## Crystals that contain aluminium compared by band gaps

Here we compare band gaps for 9 crystals that contain aluminium. The values come from calculations with HSE06@PBE, run in GPAW. Each crystal structure was first relaxed with PBEsol, then used in these calculations. The mean atomic mass is not a calculated result. It follows from the formula.

| crystal | mean atomic mass (u) | band gap (eV) |
|---|---|---|
| YAl2InN4 (P2/m) | 39.2 | 2.6 |
| AlSbN2 (Pmc2_1) | 44.2 | 1.8 |
| Al5InN6 (R3) | 27.8 | 4.2 |
| Al8Sb3AsP4 (R3m) | 48.7 | 1.2 |
| AlGaIn4As5P (Cm) | 80.1 | 0.8 |
| Al3As2P (Cc) | 43.6 | 2.1 |
| Al2Ga4SbAs5 (Cm) | 69.1 | 0.9 |
| AlGaIn2Sb4 (Pm) | 101.7 | 0.7 |
| Al3Ga2BSb6 (Cm) | 80.1 | 1.3 |

Band gap spans from 0.7 eV for AlGaIn2Sb4 to 4.2 eV for Al5InN6. So Al5InN6 has the largest band gap and AlGaIn2Sb4 the smallest band gap. Mean atomic mass and band gap tend to move in opposite directions. Where the mean atomic mass is higher, the band gap is mostly smaller.

One exception is Al3Ga2BSb6 compared with Al2Ga4SbAs5. The mean atomic mass of Al3Ga2BSb6 is higher (80.1 u against 69.1 u). Its band gap, 1.3 eV, is still larger than the 0.9 eV of Al2Ga4SbAs5. The 3 crystals that contain nitrogen have a mean band gap of 2.9 eV. The others average 1.2 eV.